The entries in the table are the entropy at 298 K and transverse speed of sound of 20 crystals that contain selenium, computed with PBEsol in VASP.

| crystal | entropy at 298 K (J/(K·mol of atoms)) | transverse speed of sound (km/s) |
|---|---|---|
| RuSe2 (Pa-3) | 26.8 | 3.52 |
| Zn2SeO (P-4m2) | 30.9 | 2.29 |
| MgSe (wurtzite) | 33.4 | 2.10 |
| Zn4Se3O (P-43m) | 33.6 | 2.29 |
| Ca5Se4S (Immm) | 33.8 | 3.12 |
| HgAl2Se4 (I-4) | 36.4 | 1.95 |
| HfSe2 (P2_1/c) | 37.8 | 2.04 |
| La4PSe3 (Pm-3m) | 37.8 | 2.55 |
| ZnGaInSe4 (I-4) | 38.1 | 2.01 |
| Zn2TeSe (R3m) | 38.6 | 2.15 |
| YTaSe4 (P2/c) | 38.8 | 1.70 |
| InCuSe2 (I-42d) | 39.7 | 1.97 |
| GaAgSe2 (I-42d) | 40.7 | 1.80 |
| In2Se3 (R-3c) | 41.4 | 1.69 |
| NaBiSe2 (R-3m) | 43.2 | 1.90 |
| K2Se (antifluorite) | 44.4 | 1.93 |
| TeSe (C2) | 44.9 | 1.81 |
| Cd4Te3Se (Cm) | 46.9 | 1.54 |
| K8Te3Se (Pm-3m) | 47.3 | 1.71 |
| Tl2Bi2Te3Se (Cm) | 53.8 | 1.59 |

The transverse speed of sound ranges from 1.54 km/s for Cd4Te3Se to 3.52 km/s for RuSe2. The entropy at 298 K and the transverse speed of sound run roughly against each other: a higher entropy at 298 K usually comes with a lower transverse speed of sound. An exception is found in K2Se and YTaSe4, where the crystal with the higher entropy at 298 K, K2Se (44.4 J/(K·mol of atoms) against 38.8 J/(K·mol of atoms)), has the higher transverse speed of sound, 1.93 km/s against 1.70 km/s. Another case of this kind is La4PSe3 compared with MgSe. Although the entropy at 298 K of La4PSe3 (37.8 J/(K·mol of atoms)) is higher than that of MgSe (33.4 J/(K·mol of atoms)), the transverse speed of sound of La4PSe3 (2.55 km/s) is higher than that of MgSe (2.10 km/s). Although the entropy at 298 K is almost equal for MgSe (33.4 J/(K·mol of atoms)) and Ca5Se4S (33.8 J/(K·mol of atoms)), the transverse speed of sound differs markedly, 2.10 km/s against 3.12 km/s.